### Mean nearest-neighbour distance and density of states near the Fermi level of films that contain tin

We calculated the mean nearest-neighbour distance and density of states near the Fermi level of 16 films that contain tin at the PBEsol level with GPAW 26.7.0. The values are listed in the table below.

| crystal | crystal structure | film | mean nearest-neighbour distance (Å) | DOS within 0.2 eV of the Fermi level (states/eV per atom) |
|---|---|---|---|---|
| SnPb(0001) | – | 12 Å, Sn at the surface | 3.3193 | 0.548 |
| SnSb2(0001) | – | 11 Å, Sn at the surface | 2.9115 | 0.577 |
| BaCaGeSn(010) | – | 9 Å, Ba at the surface | 2.8866 | 0.656 |
| Ga2SnSb3(001) | – | 9 Å, Ga at the surface | 2.8569 | 0.569 |
| Ti6HgSn3Pb2(110) | – | 7 Å, Pb at the surface | 2.8439 | 0.930 |
| Ca2GaSn(010) | Amm2 | 4.5 Å | 2.8340 | 0.653 |
| Nb9Zn2Sn(111) | – | 7 Å, Zn at the surface | 2.8295 | 1.407 |
| In3Pt2Sn(111) | – | 15 Å, Sn at the surface | 2.7486 | 0.456 |
| Si3GeSn6Pb2(010) | – | 8 Å, Pb at the surface | 2.6811 | 0.465 |
| CuSn4(110) | Ccce | 5.5 Å | 2.6601 | 0.421 |
| SrSnP(001) | – | 9 Å, Sn at the surface | 2.6223 | 0.481 |
| SnP(100) | I4mm | 9.5 Å | 2.6000 | 0.639 |
| NiAuPdSn(11-20) | P3m1 | 4.0 Å | 2.5112 | 0.671 |
| TiMn2Sn(100) | Ama2 | 6.6 Å | 2.4866 | 1.085 |
| TiCo2Sn(110) | Heusler | 8.5 Å | 2.4533 | 0.780 |
| Si2GeSnC2(11-20) | P3m1 | 5.2 Å | 1.9571 | 0.309 |

Nb9Zn2Sn(111) shows the highest density of states near the Fermi level of all entries, 1.407 states/eV per atom. At the other end of the range lies Si2GeSnC2(11-20), with 0.309 states/eV per atom. The data do not reveal any clear connection between the mean nearest-neighbour distance and the density of states near the Fermi level.

Ti6HgSn3Pb2(110) and Nb9Zn2Sn(111) have almost the same mean nearest-neighbour distance (2.8439 Å and 2.8295 Å) but clearly different values of density of states near the Fermi level (0.930 states/eV per atom and 1.407 states/eV per atom). Taking the 3 entries that contain titanium separately, we obtain a mean density of states near the Fermi level of 0.932 states/eV per atom, against 0.604 states/eV per atom for the rest of the table.